# Calculated density and mean nearest-neighbour distance for crystals that contain sulfur

MACE 0.3.16 calculations at the MACE-MPA-0 level provide the density and mean nearest-neighbour distance listed here for 7 crystals that contain sulfur. The column for mean atomic mass is derived from the formula alone.

\begin{tabular}{lrrrr}
\hline
crystal & structure & density (g/cm³) & mean atomic mass (u) & mean nearest-neighbour distance (Å) \\
\hline
GaAuS2 & C2/m & 7.2 & 82.7 & 2.45 \\
Ag2WSnS6 & R3 & 5.5 & 71.1 & 2.44 \\
ZrHfS3O & Imma & 5.4 & 63.6 & 2.32 \\
BaMgSO & R3m & 4.3 & 52.4 & 2.58 \\
NbBS4 & I4\_1/amd & 3.6 & 38.7 & 2.02 \\
Cu2SO5 & C2/m & 4.0 & 29.9 & 1.65 \\
Ca4SeS3O12 & Pm & 3.0 & 26.4 & 1.75 \\
\hline
\end{tabular}

The largest mean nearest-neighbour distance in the table belongs to BaMgSO (2.58 Å), the smallest to Cu2SO5 (1.65 Å). The table shows a tendency for a higher mean atomic mass to go along with a larger mean nearest-neighbour distance. Not every pair follows this. For Ag2WSnS6, the mean atomic mass is higher than for BaMgSO (71.1 u against 52.4 u), but the mean nearest-neighbour distance is smaller (2.44 Å against 2.58 Å).

It remains open from these calculations whether each crystal can be made. Several of them exist only on paper.